# Table of volume per atom and density, crystals of four elements

Calculations with rigid-ion Morse in LAMMPS gave the volume per atom and density shown here. The set covers 10 crystals of four elements. The column of mean atomic mass needs no calculation. The formula fixes it.

\begin{tabular}{lrrr}
\hline
crystal & mean atomic mass (u) & volume per atom (Å³) & density (g/cm³) \\
\hline
LiAlSi2O6 (C2/c) & 18.61 & 9.754 & 3.17 \\
TiSi2SnO8 (Imm2) & 29.23 & 9.812 & 4.95 \\
SiGe2SnO8 (Pmmm) & 35.00 & 9.784 & 5.94 \\
ZrTiZn2O6 (R-3) & 36.58 & 11.102 & 5.47 \\
BaZrAl2O6 (R32) & 37.85 & 10.925 & 5.75 \\
CrCuSn2O6 (R3) & 44.90 & 10.874 & 6.86 \\
BaCaZr2O6 (Imm2) & 45.59 & 14.037 & 5.39 \\
Sr2ZrSnO6 (P4/mcc) & 48.12 & 13.762 & 5.81 \\
Ba2ZrTiO6 (P4/mmm) & 50.97 & 13.766 & 6.15 \\
Ba3SrCa2O6 (P-62m) & 56.31 & 17.549 & 5.33 \\
\hline
\end{tabular}

In most cases, where the volume per atom is larger, the mean atomic mass is higher. Not all pairs follow the trend. ZrTiZn2O6 has a larger volume per atom than CrCuSn2O6 (11.102 Å³ vs. 10.874 Å³). Its mean atomic mass is lower, though: 36.58 u vs. 44.90 u. LiAlSi2O6 and SiGe2SnO8 nearly match in volume per atom (9.754 Å³, 9.784 Å³). In mean atomic mass they are well apart (18.61 u, 35.00 u).